## Point defects in crystals that contain silver: calculated defect formation energy and maximum gap near the Fermi level

We report the defect formation energy and maximum gap near the Fermi level of 7 point defects in crystals that contain silver. Every value results from a calculation with PBEsol in VASP 6.6.1.

| crystal | crystal structure | defect | defect formation energy (eV) | max. gap near the Fermi level (eV) |
|---|---|---|---|---|
| CsKAg4IBrCl4 | Pm | O interstitial, cell of 25 atoms | 0.7 | 1.45 |
| AgGaS2 | I-42d | Ag vacancy, cell of 31 atoms | 1.1 | 1.09 |
| Ag2BiO3 | Pc | Ag vacancy (site 1 of 4), cell of 23 atoms | 0.8 | 0.94 |
| AgCl | rock salt | Cl interstitial, cell of 33 atoms | 1.4 | 0.89 |
| Ag2S | Cmcm | S-on-Ag antisite (3-fold site), −1% biaxial strain in the (001) plane, cell of 24 atoms | 1.3 | 0.71 |
| Ag2CO3 | P2_1/m | Ag interstitial, cell of 37 atoms | 2.5 | 0.25 |
| In5AgSe8 | P-42m | Ag-on-In antisite (site 1 of 2), cell of 28 atoms | 2.1 | 0.24 |

- The defect formation energy ranges from 0.7 eV for the O interstitial in CsKAg4IBrCl4 to 2.5 eV for the Ag interstitial in Ag2CO3.
- The defect formation energy and the maximum gap near the Fermi level run in opposite directions: where the defect formation energy is higher, the maximum gap near the Fermi level is usually smaller.
- The trend does not hold for the Ag vacancy in AgGaS2 and the Ag vacancy in Ag2BiO3. Although the defect formation energy of the Ag vacancy in AgGaS2 is higher (1.1 eV against 0.8 eV), its maximum gap near the Fermi level is larger (1.09 eV against 0.94 eV).